### Calculated values of minimum direct gap and ionisation energy for a set of films that contain selenium

For this table we calculated the minimum direct gap and ionisation energy of 7 films that contain selenium, using revPBE+D3(BJ) as implemented in GPAW. Structure relaxation was done in an earlier step, using PBEsol.

| crystal | crystal structure | film | minimum direct gap (eV) | ionisation energy (eV) |
|---|---|---|---|---|
| Bi2SeO2(101) | I4/mmm | 11.1 Å | 1.5 | 4.238 |
| Mg5Zn5Se6O4(11-20) | – | 10 Å, O at the surface | 1.9 | 5.234 |
| HgCdSe2(11-20) | P3m1 | 8.7 Å | 1.2 | 5.512 |
| Mg5Zn5Te4Se6(11-20) | – | 10 Å, Te at the surface | 2.4 | 5.649 |
| Cd4Se3S(010) | Cm | 10.6 Å | 1.7 | 5.750 |
| MgZnSe2(11-20) | – | 10 Å, Se at the surface | 2.4 | 5.863 |
| MgCdSe2(11-20) | R3m | 4.3 Å | 2.7 | 6.010 |

Crystals with a larger minimum direct gap tend to have a higher ionisation energy as well, though not in every case. The trend does not hold for Bi2SeO2(101) and HgCdSe2(11-20). Bi2SeO2(101) has a larger minimum direct gap than HgCdSe2(11-20) (1.5 eV and 1.2 eV). Its ionisation energy of 4.238 eV is still lower than the 5.512 eV of HgCdSe2(11-20). Of all entries, HgCdSe2(11-20) has the smallest minimum direct gap and MgCdSe2(11-20) the largest, at 1.2 eV and 2.7 eV respectively.